The unnamed code was used to calculate mean nearest-neighbour distance, formation energy and density at the PBEsol level for 16 crystals that contain phosphorus, and the table reports the values obtained.

```
crystal         structure  mean nearest-neighbour distance (Å)  formation energy (eV/atom)  density (g/cm³)
AlGaBP3              P3m1                                 2.16                     -0.2366             3.21
Si5GeP8                Pm                                 2.24                      0.0241             2.76
Al8As4P3N             R3m                                 2.25                     -0.4771             3.23
AlGa10InAs2P10         P1                                 2.32                     -0.2350             4.25
CdP2               I4_122                                 2.34                     -0.1147             4.46
AlGa2SbP2            Imm2                                 2.43                     -0.2769             4.24
Al6SbAs3P2           P3m1                                 2.43                     -0.3910             3.44
Na4Fe4As3P           Pmm2                                 2.47                     -0.3600             4.72
Na4Ag5P3              P-1                                 2.48                     -0.0240             3.16
InPS2               P-6m2                                 2.51                      0.0905             4.46
InHgPSe               R3m                                 2.53                     -0.2240             6.57
Nb3P                I-42m                                 2.56                     -0.6794             7.99
AlIn3Sb3P             R3m                                 2.59                     -0.0974             5.20
Si2SnPbAs2P2           Cm                                 2.59                      0.0042             6.33
Ga3InP4             Pm-3m                                 2.60                     -0.0165             5.30
Th3YP8                 Pm                                 2.73                     -1.0943             7.00
```

Mean nearest-neighbour distance ranges from 2.16 Å for AlGaBP3 to 2.73 Å for Th3YP8. The data show a tendency for a higher density to go with a larger mean nearest-neighbour distance. AlGa10InAs2P10 and Na4Ag5P3 deviate from this tendency. AlGa10InAs2P10 has the higher density of the two (4.25 g/cm³ against 3.16 g/cm³), yet its mean nearest-neighbour distance is smaller than that of Na4Ag5P3 (2.32 Å against 2.48 Å).